This table gives the mean nearest-neighbour distance, density and formation energy of 13 crystals of space group P6_3/mmc as calculated with PET-OMat-S in UPET. No calculation enters the mean atomic mass, which follows from the composition given by each formula.

| crystal | mean nearest-neighbour distance (Å) | mean atomic mass (u) | density (g/cm³) | formation energy (eV/atom) |
|---|---|---|---|---|
| ReB2 | 1.96 | 69 | 12.55 | -0.423 |
| YN | 2.32 | 51 | 4.95 | -1.695 |
| TiP | 2.46 | 39 | 4.23 | -1.204 |
| Pt2Si3 | 2.48 | 95 | 9.67 | -0.537 |
| GaFe3 | 2.52 | 59 | 8.09 | -0.113 |
| Zr2InC | 2.53 | 77 | 6.94 | -0.745 |
| Nb2Al3Ni | 2.58 | 54 | 6.00 | -0.506 |
| Zn3Pt2 | 2.58 | 117 | 11.00 | -0.313 |
| CdCu2 | 2.62 | 80 | 8.97 | 0.010 |
| Rh3Mo | 2.70 | 101 | 11.78 | -0.268 |
| BaVSe3 | 2.72 | 85 | 5.51 | -1.209 |
| Ti3Sb | 2.88 | 66 | 6.17 | -0.351 |
| CsTiBr3 | 2.91 | 84 | 4.18 | -1.537 |

- The highest formation energy in this set belongs to CdCu2 (0.010 eV/atom) and the lowest to YN (-1.695 eV/atom).
- In most pairs of crystals, the one with the higher formation energy also has the higher density.
- The formation energy of GaFe3 is higher than that of ReB2, -0.113 eV/atom compared with -0.423 eV/atom, and still its density is lower: 8.09 g/cm³ for GaFe3, 12.55 g/cm³ for ReB2.